Below are the band gaps of 10 crystals of two elements. These were computed, not measured. We used DD-RSH-CAM as run in the unnamed code. The geometries came from an earlier relaxation with r2SCAN. Unlike the other columns, the mean atomic mass was not computed. It was derived from the formula.

```
crystal        mean atomic mass (u)  band gap (eV)
CdTe (R3m)                   120.00            1.8
CdSe (R3m)                    95.69            1.9
AlSe (Pnnm)                   52.98            2.6
BiO2 (C2/c)                   80.33            2.9
SiC (P6_3mc)                  20.05            3.2
GeO2 (rutile)                 34.88            5.4
SnF3 (Fm-3m)                  43.93            6.4
Y2O3 (R-3c)                   45.16            7.5
GeF3 (Fm-3m)                  32.41            7.7
SiF3 (Fm-3m)                  21.27            8.4
```

We saw a tendency in the table. Where the band gap was larger, the mean atomic mass was mostly lower. An exception appeared with Y2O3. Its band gap of 7.5 eV exceeded the 3.2 eV of SiC. Its mean atomic mass of 45.16 u was nonetheless higher than that of SiC, which was 20.05 u. Among the crystals that contain fluorine, 3 in all, the band gap averaged 7.5 eV. The remaining crystals averaged 3.6 eV.